The table below has 10 crystals of three elements in it. The columns are Young's modulus and volume per atom. None of it is measured. It all comes from PET-OMAD-S runs in UPET.

```
crystal   structure  Young's modulus (GPa)  volume per atom (Å³)
Ca4SiBr4      P-43m                  14.29                 34.43
Cu3PS4         P2_1                  60.83                 17.32
ZnSnAs2        Ama2                  72.96                 25.03
Cu5AuSn2       Amm2                  87.15                 14.74
Ca2BrN         R-3m                  95.04                 19.77
Zr3TiO8        C222                 101.81                 13.44
CaTiO3          R-3                 162.03                 11.91
Al4NiRh3      Im-3m                 196.19                 12.83
HfTiC2       P4/nmm                 405.85                 11.18
HfVB4          Immm                 507.72                  8.78
```

The volume per atom and the Young's modulus mostly pull in opposite directions. The crystals with the larger volume per atom tend to have the lower Young's modulus. The trend isn't perfect. Compare ZnSnAs2 with Cu3PS4. Volume per atom: 25.03 Å³ and 17.32 Å³. Young's modulus: 72.96 GPa and 60.83 GPa. So ZnSnAs2 has the larger volume per atom, but its Young's modulus is higher. Split the table. The 3 crystals that contain calcium have a mean volume per atom of 22.04 Å³. The others have 14.76 Å³.